# Crystals of three elements: densities

Calculated here with PBEsol in VASP: densities of 7 crystals of three elements, one row per crystal. The mean atomic mass is not a calculated result but follows directly from the formula.

```
crystal  structure  density (g/cm³)  mean atomic mass (u)
Ta4CN3        Cmmm            15.14                    97
NiPtRu2       C2/m            14.45                   114
Cu2AgAu     P4/mmm            12.70                   108
Si3GeO8         P2             4.87                    24
Ba8S7O       P-3m1             4.67                    84
VMoO5         I4mm             3.31                    32
Na6CS         Pmmm             1.43                    23
```

At the top of the range sits Ta4CN3, with a density of 15.14 g/cm³. Na6CS is at the bottom with 1.43 g/cm³. As a rule, though with exceptions, the density is higher in crystals whose mean atomic mass is higher.

An exception is NiPtRu2 against Ta4CN3. Its mean atomic mass is higher (114 u against 97 u), yet its density is lower (14.45 g/cm³ against 15.14 g/cm³). Heavier atoms, lower density: for NiPtRu2 this comes from the larger volume per atom, 13.10 Å³ compared with 10.66 Å³ for Ta4CN3. Mean density: 4.28 g/cm³ for the 3 crystals that contain oxygen, 10.93 g/cm³ for all others.